I calculated the densities of 9 crystals that contain platinum with PBEsol, using VASP, and the values are collected in the table below. Keep in mind that the mean atomic mass is not a computed result. It is fixed by the composition.

```
crystal            density (g/cm³)  mean atomic mass (u)
Co6PdPtSi8 (R3)                8.0                 54.99
MnAl5Co2AuPt (Pm)              8.9                 69.98
Al4CoNiPt2 (Amm2)              9.8                 76.96
Co3PtSiGe3 (Pm)                9.7                 77.23
HgPt3O6 (Cmmm)                12.3                 88.18
Ti3Ga2Pt3B (Amm2)             11.5                 97.68
Pd2PtSn4 (R-3m)               10.0                126.11
ZnPt2Sn (F-43m)               14.6                143.56
In2Pt10AsP (Pmmm)             17.1                163.31
```

There is a loose tendency for crystals with a higher mean atomic mass to have a higher density too. One case that goes against this is Pd2PtSn4 and HgPt3O6: Pd2PtSn4 has the higher mean atomic mass of the two (126.11 u against 88.18 u), yet its density of 10.0 g/cm³ is lower than the 12.3 g/cm³ of HgPt3O6. Although the atoms of Pd2PtSn4 are heavier than those of HgPt3O6, each takes up more room (20.9 Å³ against 11.9 Å³), and that is why Pd2PtSn4 is the less dense of the two. For the 4 crystals that contain cobalt I get a mean density of 9.1 g/cm³, against 13.1 g/cm³ for all the others. In2Pt10AsP comes out on top in density at 17.1 g/cm³, while Co6PdPtSi8 sits at the bottom with 8.0 g/cm³.